Change in volume per atom, maximum gap near the Fermi level and distance to the site's neighbours for a set of point defects in crystals that contain indium

The values in the table below are the change in volume per atom, maximum gap near the Fermi level and distance to the site's neighbours of 10 point defects in crystals that contain indium, calculated with r2SCAN+D3(BJ) using the unnamed code.

```
crystal      crystal structure                                                                defect  change in volume (%)  max. gap near the Fermi level (eV)  mean distance to neighbours (Å)
In2Si2O7                  C2/m                                            Zr-doped, cell of 44 atoms                 1.073                                3.64                           2.1115
YSc2In2N5                  R3m                                            Zr-doped, cell of 40 atoms                −0.994                                1.34                           2.2770
Ga3InTe2Se2               P3m1                                            Si-doped, cell of 32 atoms                −1.259                                0.63                           2.3828
ZnIn2Se4                   I-4  Ga-doped, +0.75% biaxial strain in the (001) plane, cell of 35 atoms                 0.882                                1.41                           2.4493
InSe                       R3m                                                              7.14% Al                −0.601                                0.96                           2.4952
In3CuP2Te2               P-4m2                                            Si-doped, cell of 32 atoms                 0.358                                0.49                           2.5425
GaInCuAgSe4                I-4                                            Hg-doped, cell of 32 atoms                −0.098                                0.40                           2.6500
In2S3                     R-3c                                            As-doped, cell of 30 atoms                 1.197                                0.20                           2.7139
InCuTe2                  I-42d                                            Br-doped, cell of 32 atoms                 0.597                                0.25                           2.7808
GaIn3Se3S                 P3m1                                            Pb-doped, cell of 32 atoms                 2.452                                0.24                           2.8335
```

The distance to the site's neighbours and the maximum gap near the Fermi level broadly run against each other here, so that a larger distance to the site's neighbours usually comes with a smaller maximum gap near the Fermi level. Not every pair fits, though. Ga-doped ZnIn2Se4 has a distance to the site's neighbours of 2.4493 Å and Zr-doped YSc2In2N5 one of 2.2770 Å, so Ga-doped ZnIn2Se4 is the one with the larger distance to the site's neighbours, and still its maximum gap near the Fermi level of 1.41 eV is larger than the 1.34 eV of Zr-doped YSc2In2N5. No crystal in the table has a maximum gap near the Fermi level above that of Zr-doped In2Si2O7, which is 3.64 eV, or below that of As-doped In2S3, which is 0.20 eV.